Let's look at 12 crystals of four elements. We use MACE with MACE-MPA-0 to calculate their minimum optical phonon frequency, shear modulus and longitudinal speed of sound, and the table sums them up.

```
crystal             min. optical phonon at Γ (cm⁻¹)  shear modulus (GPa)  longitudinal speed of sound (km/s)
ZnAg2SiSe4 (I-4)                               21.8                   14                               3.595
Mg4SiSnO8 (F-43m)                             162.9                   81                               8.061
NaLaRu2O6 (Imm2)                               75.5                   41                               5.887
MnFeNi9Pt (P4mm)                               89.9                   96                               5.769
Ca2TiSnO6 (Pmm2)                               55.0                   35                               5.849
Ca2AlAgTe4 (I-42m)                             16.7                    7                               3.248
ScAlSi2O7 (C2)                                104.5                   74                               8.870
W2Mo2Si5Ge3 (Amm2)                             96.6                  165                               7.056
Au2PtSnO4 (P-3m1)                              31.1                   16                               3.462
Li2NbVO6 (Amm2)                                83.6                   17                               5.282
MnCo2WP2 (Pmn2_1)                              95.0                  101                               5.529
ScAl2GaN4 (P3m1)                               89.9                   72                               8.079
```

If we compare any two crystals, the one with the higher minimum optical phonon frequency most often has the higher shear modulus as well. Mg4SiSnO8 breaks this: its minimum optical phonon frequency is 162.9 cm⁻¹ against 96.6 cm⁻¹ for W2Mo2Si5Ge3, so it has the higher minimum optical phonon frequency, yet its shear modulus of 81 GPa is lower than the 165 GPa of W2Mo2Si5Ge3. Of all these crystals, Ca2AlAgTe4 shows the lowest shear modulus at 7 GPa, while W2Mo2Si5Ge3 reaches 165 GPa, the highest shear modulus here. The minimum optical phonon frequency doesn't separate W2Mo2Si5Ge3 from MnCo2WP2 (96.6 cm⁻¹ against 95.0 cm⁻¹), but the shear modulus does: 165 GPa against 101 GPa.